# Table: band gaps of crystals of space group I-4m2

For 17 crystals of space group I-4m2, the band gaps were calculated with PBE in the unnamed code. The results are given below. The column for mean atomic mass is derived from the formula of each crystal and involves no calculation.

| crystal | mean atomic mass (u) | band gap (eV) |
|---|---|---|
| Zn8H | 58.23 | 0.00 |
| Ga2InAs3 | 79.84 | 0.00 |
| KSi3 | 30.84 | 0.00 |
| Ga3In2As5 | 81.34 | 0.00 |
| Al3BSb2 | 55.88 | 0.00 |
| Zn2SnO3 | 49.58 | 0.00 |
| CdHg2S3 | 101.63 | 0.00 |
| Cd3Te2Se | 111.90 | 0.45 |
| Al2InSb3 | 89.01 | 0.56 |
| Al2B3P5 | 24.13 | 0.62 |
| Al3B2P5 | 25.74 | 0.83 |
| ZnCd2SeS2 | 72.22 | 0.93 |
| SiC | 20.05 | 1.12 |
| AlGa2P3 | 43.23 | 1.68 |
| Be2CdTe3 | 85.54 | 1.81 |
| BaTe | 132.47 | 1.90 |
| SrCl2 | 52.84 | 3.31 |

In this set, the band gap does not follow the mean atomic mass in any clear way.